**Substitution energy, maximum gap near the Fermi level and maximum atomic spin moment across point defects in crystals that contain magnesium**

The table below gives substitution energy, maximum gap near the Fermi level and maximum atomic spin moment for 7 point defects in crystals that contain magnesium, all calculated with PBE using VASP.

```
crystal,crystal structure,defect,substitution energy (eV),max. gap near the Fermi level (eV),max. spin moment of an atom (μB)
MgZn3O4,Amm2,"Fe-doped, cell of 32 atoms",1.24,0.71,3.567
CaMgF4,Cmmm,"Ag-doped, cell of 24 atoms",7.14,4.17,0.568
NaMgBO3,C2/c,"Ge-doped, cell of 36 atoms",4.62,2.04,0.309
MgZnCd4Te6,Cm,"Sb-doped, cell of 36 atoms",2.14,0.50,0.261
MgAl2O4,spinel,"Sb-doped, cell of 28 atoms",8.15,2.13,0.254
MgZnSn4O10,Amm2,"Ga-doped, cell of 48 atoms",1.34,1.25,0.110
Mg3BN3,P6_3/mmc,"Zn-doped, cell of 56 atoms",3.64,1.48,0.095
```

Of all entries, Ag-doped CaMgF4 has the largest maximum gap near the Fermi level, at 4.17 eV, and Sb-doped MgZnCd4Te6 has the smallest, at 0.50 eV. Crystals with a higher substitution energy mostly have a larger maximum gap near the Fermi level as well, though not in every case. Sb-doped MgZnCd4Te6 does not fit the trend. Compared with Fe-doped MgZn3O4, its substitution energy is higher (2.14 eV against 1.24 eV), while its maximum gap near the Fermi level is smaller (0.50 eV against 0.71 eV). Mean maximum gap near the Fermi level: 0.82 eV for the 3 crystals that contain zinc, 2.46 eV for all others. The defect energies assume neutral defects and atoms taken from or given to the pure elements.